This table holds maximum gap near the Fermi level, defect formation energy and outward shift of the neighbours of 9 point defects in crystals that contain oxygen, all worked out by calculation in VASP with PBEsol.

```
crystal    crystal structure                                             defect  max. gap near the Fermi level (eV)  defect formation energy (eV)  mean outward shift of neighbours (Å)
BiSbO4                  Cmmm          O vacancy (3-fold site), cell of 23 atoms                               1.005                          1.90                                 −0.17
TiGeO4                I4_1/a                        O vacancy, cell of 23 atoms                               1.474                          3.48                                 −0.09
PbGeO3      cubic perovskite                       Ge vacancy, cell of 39 atoms                               1.565                          5.88                                  0.14
KNbO3                   Amm2          O vacancy (5-fold site), cell of 29 atoms                               1.680                          5.49                                  0.08
Zr2HfTiO8                I-4          O vacancy (3-fold site), cell of 23 atoms                               2.326                          5.92                                 −0.03
Mg3Zn2O5                R-3m                Mg-on-Zn antisite, cell of 40 atoms                               2.531                         −2.93                                 −0.02
Mg5ZnO6                 Cmmm  Zn-on-Mg antisite (site 2 of 3), cell of 24 atoms                               2.544                          2.86                                  0.02
MgTi2CdO6                 R3  Cd-on-Ti antisite (site 1 of 2), cell of 40 atoms                               2.689                         10.01                                  0.19
SiO2                   I-42d                        O vacancy, cell of 23 atoms                               5.502                          5.19                                 −0.32
```

The maximum gap near the Fermi level and the defect formation energy show no obvious connection here. The maximum gap near the Fermi level ranges from 1.005 eV for the O vacancy in BiSbO4 to 5.502 eV for the O vacancy in SiO2.